Overview of basal-plane Drude plasma energy and formation energy for crystals that contain copper

The table below lists the basal-plane Drude plasma energy and formation energy of 12 crystals that contain copper, all calculated with PBEsol in VASP.

| crystal | basal-plane Drude plasma energy (eV) | formation energy (eV/atom) |
|---|---|---|
| Al3NiCuPt (P3m1) | 6.39 | -0.65 |
| CuO (P4_2/mmc) | 3.11 | -0.65 |
| TaAl3Cu2 (P4mm) | 6.01 | -0.10 |
| CuPt3 (P-6m2) | 8.10 | -0.04 |
| NiCu (P-3m1) | 5.77 | 0.03 |
| InCuAu2 (P3m1) | 6.46 | 0.06 |
| InCu2Au (P3m1) | 6.38 | 0.14 |
| NiCu2Ag (R3m) | 6.20 | 0.14 |
| Cu3Pt2 (P-3m1) | 2.61 | 0.15 |
| Cu3Ir (I4/mmm) | 3.79 | 0.16 |
| Cu2AgIr (P3m1) | 7.36 | 0.17 |
| Cu2AgRu (P3m1) | 6.81 | 0.29 |

CuPt3 comes out with the highest basal-plane Drude plasma energy, at 8.10 eV, while Cu3Pt2 has the lowest basal-plane Drude plasma energy, at 2.61 eV. We see no clear connection between the basal-plane Drude plasma energy and the formation energy here. The basal-plane Drude plasma energy hardly differs between Al3NiCuPt (6.39 eV) and InCuAu2 (6.46 eV). The formation energy does, though: -0.65 eV/atom for Al3NiCuPt, 0.06 eV/atom for InCuAu2.